# Results table: heat capacity at 300 K, Poisson's ratio, elastic constant C44 and shear modulus of crystals of space group P3m1

For 19 crystals of space group P3m1, the heat capacity at 300 K, Poisson's ratio, elastic constant C44 and shear modulus were calculated in UPET 0.3.1 at the PET-OMAD-S level and are listed below.

```
crystal    isobaric heat capacity at 300 K (J/(K·mol of atoms))  Poisson's ratio  C44 (GPa)  shear modulus (GPa)
SrAlGeH                                                   19.37             0.20         40                   38
AlInP2                                                    21.80             0.30         29                   34
MgCdS2                                                    22.67             0.37         15                   16
Al2BAs3                                                   21.20             0.27         38                   43
Si5Ge                                                     20.63             0.26         44                   49
AlB3P4                                                    16.95             0.23         73                   85
BaAlSiH                                                   18.77             0.20         41                   37
Si2Ge                                                     21.15             0.25         42                   48
MgZnSeS                                                   22.93             0.33         17                   21
ScAlGaN3                                                  18.92             0.24        121                  141
Al3P2N                                                    19.95             0.31         41                   44
CaAlSiH                                                   18.76             0.22         41                   38
ZnBeCdTe3                                                 23.40             0.31         17                   20
Al2InN3                                                   17.14             0.29         69                   83
BaAlGeH                                                   19.39             0.20         39                   35
Al2InAs3                                                  22.83             0.29         26                   31
Al3As2P                                                   21.75             0.28         33                   37
ZnHgS2                                                    23.13             0.35         20                   22
Si3Sn                                                     21.47             0.28         30                   36
```

Of all entries, ZnBeCdTe3 has the highest heat capacity at 300 K at 23.40 J/(K·mol of atoms), while AlB3P4 has the lowest at 16.95 J/(K·mol of atoms). By and large, heat capacity at 300 K decreases as elastic constant C44 increases across these crystals. One exception: Si2Ge has the higher elastic constant C44 (42 GPa against 40 GPa for SrAlGeH), yet its heat capacity at 300 K (21.15 J/(K·mol of atoms)) is higher than that of SrAlGeH (19.37 J/(K·mol of atoms)). Of the crystals in the table, 3 contain zinc. Their mean heat capacity at 300 K is 23.15 J/(K·mol of atoms), compared with 20.17 J/(K·mol of atoms) for the remainder.